Using VASP 6.6.1 and r2SCAN, the substitution energy and change in volume per atom were calculated for 20 point defects in crystals that contain copper, as listed in the table below.

```json
[
  {"crystal": "SrCuO2", "crystal structure": "P4/mmm", "defect": "Bi-doped, cell of 32 atoms", "substitution energy (eV)": 0.416, "change in volume (%)": 3.83},
  {"crystal": "AlCuS2", "crystal structure": "I-42d", "defect": "Pb-doped, cell of 32 atoms", "substitution energy (eV)": 3.293, "change in volume (%)": 3.51},
  {"crystal": "CaCuAs", "crystal structure": "P6_3/mmc", "defect": "Te-doped, cell of 24 atoms", "substitution energy (eV)": 0.861, "change in volume (%)": 2.72},
  {"crystal": "AlCuRu", "crystal structure": "half-Heusler", "defect": "Sn-doped, cell of 24 atoms", "substitution energy (eV)": 0.623, "change in volume (%)": 1.81},
  {"crystal": "NiCu", "crystal structure": "P4/mmm", "defect": "Pd-doped, cell of 32 atoms", "substitution energy (eV)": -0.175, "change in volume (%)": 1.50},
  {"crystal": "Cu2O", "crystal structure": "Pn-3m", "defect": "Zn-doped, cell of 24 atoms", "substitution energy (eV)": 0.376, "change in volume (%)": 1.26},
  {"crystal": "Cu2ZnSnS4", "crystal structure": "I-42m", "defect": "Co-doped, cell of 32 atoms", "substitution energy (eV)": 0.645, "change in volume (%)": 0.65},
  {"crystal": "Cu2S", "crystal structure": "Cmcm", "defect": "As-doped, cell of 24 atoms", "substitution energy (eV)": 1.163, "change in volume (%)": 0.64},
  {"crystal": "MgCuSn", "crystal structure": "half-Heusler", "defect": "Cd-doped, cell of 24 atoms", "substitution energy (eV)": 0.639, "change in volume (%)": 0.56},
  {"crystal": "GaCuS2", "crystal structure": "R-3m", "defect": "Ge-doped, cell of 28 atoms", "substitution energy (eV)": 0.764, "change in volume (%)": 0.47},
  {"crystal": "GaCuSe2", "crystal structure": "I-42d", "defect": "Mo-doped, cell of 32 atoms", "substitution energy (eV)": 2.309, "change in volume (%)": 0.41},
  {"crystal": "AlInCu2O4", "crystal structure": "P2/m", "defect": "N-doped, cell of 32 atoms", "substitution energy (eV)": 4.135, "change in volume (%)": 0.40},
  {"crystal": "AlCuO2", "crystal structure": "R-3m", "defect": "Li-doped, cell of 28 atoms", "substitution energy (eV)": -1.927, "change in volume (%)": -0.02},
  {"crystal": "Mg6GaCu", "crystal structure": "Amm2", "defect": "Li-doped, cell of 32 atoms", "substitution energy (eV)": -0.301, "change in volume (%)": -0.32},
  {"crystal": "Cu2HgBr4", "crystal structure": "I-42m", "defect": "Cd-doped, cell of 35 atoms", "substitution energy (eV)": -1.339, "change in volume (%)": -0.35},
  {"crystal": "Al3CuAs2Se2", "crystal structure": "P-4m2", "defect": "P-doped, cell of 32 atoms", "substitution energy (eV)": -0.225, "change in volume (%)": -0.70},
  {"crystal": "Al4NiCu", "crystal structure": "P3m1", "defect": "Si-doped, cell of 24 atoms", "substitution energy (eV)": 0.340, "change in volume (%)": -0.80},
  {"crystal": "InCuSe2", "crystal structure": "I-42d", "defect": "Si-doped, cell of 32 atoms", "substitution energy (eV)": 2.008, "change in volume (%)": -1.04},
  {"crystal": "Cu2ZnSnSe4", "crystal structure": "I-4", "defect": "P-doped, cell of 32 atoms", "substitution energy (eV)": 1.906, "change in volume (%)": -1.53},
  {"crystal": "Cu2HgSnS4", "crystal structure": "I-42m", "defect": "Ge-doped, cell of 32 atoms", "substitution energy (eV)": 0.122, "change in volume (%)": -1.73}
]
```

In this table, the substitution energy and the change in volume per atom show no clear relation.

Defect energies are given for neutral defects, with atoms exchanged with the pure elements.